Minimum direct gaps across crystals that contain oxygen

Using CP2K 2026.2 with PBE+D3, the minimum direct gaps were calculated for 15 crystals that contain oxygen, and the results are collected below. Prior to these calculations, all structures were relaxed using PBE. Unlike the other columns, the mean atomic mass is determined by the formula alone.

| crystal | structure | minimum direct gap (eV) | mean atomic mass (u) |
|---|---|---|---|
| SiO2 | fluorite | 2.04 | 20.03 |
| GeSnO4 | I4_1md | 0.58 | 42.56 |
| SiO2 | I4/mmm | 5.27 | 20.03 |
| TeO2 | P2_12_12_1 | 3.03 | 53.20 |
| BaMgC2O6 | R-3m | 4.19 | 28.17 |
| NaZnP2HO7 | P-1 | 4.58 | 21.94 |
| GeO2 | Pbcn | 1.46 | 34.88 |
| MgSnO2 | P4/nmm | 2.13 | 43.75 |
| AlGaIn2O6 | P-6m2 | 1.88 | 42.23 |
| SnPbO3 | R32 | 1.41 | 74.78 |
| SiO2 | P3_121 | 6.29 | 20.03 |
| Mg3Zn2O5 | Immm | 2.77 | 28.37 |
| MgZn3O4 | Amm2 | 1.22 | 35.56 |
| Cd3HgO4 | C2/m | 0.58 | 75.23 |
| ZnGeO3 | R3c | 1.27 | 37.20 |

Averaged over the 3 crystals that contain silicon, the minimum direct gap is 4.53 eV. For the remaining crystals the mean is 2.09 eV. Crystals with a larger minimum direct gap tend to have a lower mean atomic mass. TeO2 and GeO2 run against this tendency. The minimum direct gap of TeO2 is larger (3.03 eV against 1.46 eV), yet its mean atomic mass is higher (53.20 u against 34.88 u).